Computed Debye temperature, elastic constant C44 and Poisson's ratio for crystals that contain tin

Computed with rigid-ion Morse (LAMMPS): Debye temperature, elastic constant C44 and Poisson's ratio for 10 crystals that contain tin. Mean atomic mass comes straight from the formula, not from the calculations.

\begin{tabular}{lrrrrr}
\hline
crystal & structure & elastic Debye temperature (K) & C44 (GPa) & Poisson's ratio & mean atomic mass (u) \\
\hline
Ca2TiSnO6 & P4/mmm & 662.52 & 96.8 & 0.2514 & 34.27 \\
CaSnO3 & cubic perovskite & 592.86 & 81.2 & 0.2533 & 41.36 \\
Mg2Zn2Ge3SnO12 & R3 & 568.91 & 52.9 & 0.3055 & 35.40 \\
BaCaSn2O6 & Fm-3m & 535.44 & 90.3 & 0.2502 & 51.08 \\
Ba2ZrSnO6 & P4/mmm & 519.56 & 89.4 & 0.2539 & 58.06 \\
Ba3ZrSn2O9 & P4/mmm & 512.94 & 92.0 & 0.2511 & 58.98 \\
Ba2CaSn3O9 & P4/mmm & 511.03 & 86.5 & 0.2569 & 54.32 \\
Ba4ZrSn3O12 & Im-3m & 504.60 & 93.5 & 0.2522 & 59.43 \\
AlCuSn2O6 & R3 & 483.03 & 52.5 & 0.3179 & 42.39 \\
Zn4SiSnO8 & I-4 & 368.32 & 48.9 & 0.3748 & 38.31 \\
\hline
\end{tabular}

Crystals with a higher elastic constant C44 mostly have a lower Poisson's ratio. Ca2TiSnO6 breaks the pattern relative to BaCaSn2O6, with a higher elastic constant C44 (96.8 GPa vs 90.3 GPa) but a higher Poisson's ratio (0.2514 vs 0.2502).